On the lattice parameter c, electronic permittivity and volume per atom of crystals of space group Cmmm that contain oxygen

Calculations with PBE in the unnamed code yield the lattice parameter c, electronic permittivity and volume per atom of 6 crystals of space group Cmmm that contain oxygen, which the table collects.

| crystal | c (Å) | electronic relative permittivity | volume per atom (Å³) |
|---|---|---|---|
| Ta2O5 | 3.886 | 5.35 | 14.10 |
| HfSnO4 | 3.228 | 4.61 | 12.75 |
| HfGeO4 | 3.077 | 4.78 | 11.33 |
| Mg3ZnO4 | 3.025 | 3.68 | 9.76 |
| SnSiO4 | 2.976 | 4.20 | 10.20 |
| SiGeO4 | 2.798 | 3.98 | 8.87 |

Crystals with a larger volume per atom tend to have a higher electronic permittivity as well, though not without exception. The tendency does not hold for HfSnO4 and HfGeO4. Although HfSnO4 has a larger volume per atom (12.75 Å³, compared with 11.33 Å³), its electronic permittivity is lower: 4.61 against 4.78. No crystal here exceeds Ta2O5 in electronic permittivity, and none falls below Mg3ZnO4.